**Calculated outward shift of the neighbours and maximum shift of a host atom of point defects in crystals that contain rhenium**

Using SevenNet-0 calculations run in SevenNet 0.13.0, the outward shift of the neighbours and maximum shift of a host atom were determined for 6 point defects in crystals that contain rhenium. The results are shown below.

```
crystal    crystal structure                                     defect  mean outward shift of neighbours (Å)  max. shift of a host atom (Å)
RuRe                    R-3m        Ru-on-Re antisite, cell of 32 atoms                                 -0.01                           0.01
ReB2                P6_3/mmc                B vacancy, cell of 53 atoms                                  0.00                           0.05
Hf2IrRe              Heusler        Ir-on-Re antisite, cell of 32 atoms                                  0.03                           0.04
ReWO6                 P4/mmm               Re vacancy, cell of 31 atoms                                  0.06                           0.16
Li2IrReO6                R-3               Li vacancy, cell of 39 atoms                                  0.10                           0.10
Na5ReO6                 C2/m  O vacancy (site 2 of 2), cell of 35 atoms                                  0.26                           0.26
```

In these crystals, a larger maximum shift of a host atom generally goes along with a larger outward shift of the neighbours. A counterexample is provided by the B vacancy in ReB2, whose maximum shift of a host atom of 0.05 Å is larger than the 0.04 Å of the Ir-on-Re antisite in Hf2IrRe, while its outward shift of the neighbours of 0.00 Å is smaller than that of the Ir-on-Re antisite in Hf2IrRe, which is 0.03 Å. At 0.26 Å, the outward shift of the neighbours of the O vacancy in Na5ReO6 is largest among these crystals, and at -0.01 Å, that of the Ru-on-Re antisite in RuRe is smallest.